## Band gap, density and volume per atom for a set of crystals that contain phosphorus

The values in the table come from PBEsol+D3 calculations in GPAW and give the band gap, density and volume per atom of 10 crystals that contain phosphorus. We take the mean atomic mass directly from the formula rather than from the calculations.

\begin{tabular}{lrrrr}
\hline
crystal & band gap (eV) & density (g/cm³) & volume per atom (Å³) & mean atomic mass (u) \\
\hline
Cd2SnPbP4 (I-4) & 0.00 & 5.595 & 25.03 & 84 \\
GaInAsP (P3m1) & 0.00 & 5.075 & 23.76 & 73 \\
GaIn2P3 (I-4m2) & 0.86 & 4.670 & 23.25 & 65 \\
Ga3As2P (I-4m2) & 0.90 & 4.945 & 21.83 & 65 \\
Al2Ga4As5P (P1) & 1.08 & 4.599 & 22.22 & 62 \\
Ga2AsP (R3m) & 1.00 & 4.752 & 21.43 & 61 \\
CsNa2P (Heusler) & 0.92 & 3.343 & 26.06 & 52 \\
Al2Ga4AsP5 (P1) & 1.44 & 3.768 & 20.66 & 47 \\
KZnP (P6\_3/mmc) & 0.97 & 3.216 & 23.31 & 45 \\
Al2GaPN2 (P2\_1) & 2.63 & 3.780 & 13.37 & 30 \\
\hline
\end{tabular}

On the whole, the band gap falls as the mean atomic mass rises, with some exceptions. The tendency does not hold for Al2Ga4As5P and CsNa2P. With 62 u against 52 u, Al2Ga4As5P has the higher mean atomic mass, yet its band gap is larger: 1.08 eV against 0.92 eV. Averaged over the 3 crystals that contain aluminium, the band gap is 1.72 eV, compared with 0.66 eV for the rest. PBEsol+D3 tends to give band gaps below the measured values.